The table covers 10 films with (010) faces. Its columns give the ionisation energy, minimum direct gap and electron affinity, computed with PBEsol in VASP.

```
crystal          crystal structure                    film  ionisation energy (eV)  minimum direct gap (eV)  electron affinity (eV)
ZrTiO4(010)                   P2/c                  15.4 Å                    7.94                    3.284                     4.8
GeSnO4(010)                   Cmmm                   6.6 Å                    7.72                    1.344                     6.4
MgCd2S3(010)                  Imm2                  18.4 Å                    6.31                    1.885                     4.4
MgZn2CdO4(010)                  Cm                   8.3 Å                    5.74                    1.313                     4.4
SiSnSeO3(010)                    –  9 Å, Se at the surface                    5.49                    0.806                     4.8
AlIn4As2P3(010)                 Cm                   6.2 Å                    5.23                    0.702                     4.7
CdAs(010)                        –  8 Å, As at the surface                    4.62                    0.732                     4.0
SiSn(010)                       Cm         8.4 Å, H-capped                    4.55                    0.921                     3.6
Sc3GaIn2N6(010)               C2/m                   9.6 Å                    4.16                    0.678                     3.5
Sc2InN3(010)                  Immm                   9.1 Å                    4.12                    1.308                     3.0
```

The largest minimum direct gap belongs to ZrTiO4(010), with 3.284 eV. The smallest minimum direct gap belongs to Sc3GaIn2N6(010), with 0.678 eV. On the whole, a crystal with a higher ionisation energy also has a larger minimum direct gap. This is a tendency, not a law. Compare AlIn4As2P3(010) and Sc2InN3(010). AlIn4As2P3(010) has the higher ionisation energy, 5.23 eV against 4.12 eV. But its minimum direct gap, 0.702 eV, is smaller than the 1.308 eV of Sc2InN3(010).